## Crystals of space group P-6m2: volume per atom and density

The volume per atom and density in this table were calculated for 9 crystals of space group P-6m2 with PBE. The calculations were run in CP2K. The mean atomic mass is included for comparison. It follows from the formula and was not calculated.

| crystal | volume per atom (Å³) | mean atomic mass (u) | density (g/cm³) |
|---|---|---|---|
| Ba6LiSc | 51.07 | 109 | 3.56 |
| Zr4AlSn | 21.67 | 85 | 6.52 |
| Al4SbPS3 | 21.27 | 40 | 3.10 |
| In2NiCu2Ag | 16.46 | 87 | 8.80 |
| TiPbN2 | 15.82 | 71 | 7.43 |
| LaGaNi4 | 15.29 | 74 | 8.02 |
| PtIr | 15.12 | 194 | 21.26 |
| Zr2HfNbN4 | 11.70 | 64 | 9.05 |
| Ta2NbN3 | 10.85 | 83 | 12.67 |

PtIr shows the highest density in the table (21.26 g/cm³), while the lowest belongs to Al4SbPS3 (3.10 g/cm³). In general, the density tends to be lower where the volume per atom is larger, though not in every case.

Ba6LiSc goes against this trend. Its volume per atom is larger than that of Al4SbPS3, 51.07 Å³ against 21.27 Å³. Yet its density is higher, 3.56 g/cm³ against 3.10 g/cm³. The higher density of Ba6LiSc compared with Al4SbPS3 comes from its mean atomic mass, 109 u against 40 u. This outweighs the larger volume per atom of Ba6LiSc, since density is simply mean atomic mass over volume per atom. LaGaNi4 and PtIr differ little in volume per atom (15.29 Å³ and 15.12 Å³) but clearly in density (8.02 g/cm³ and 21.26 g/cm³). Calculations of this kind do not show whether all of these crystals can be made, and some of them exist only on paper.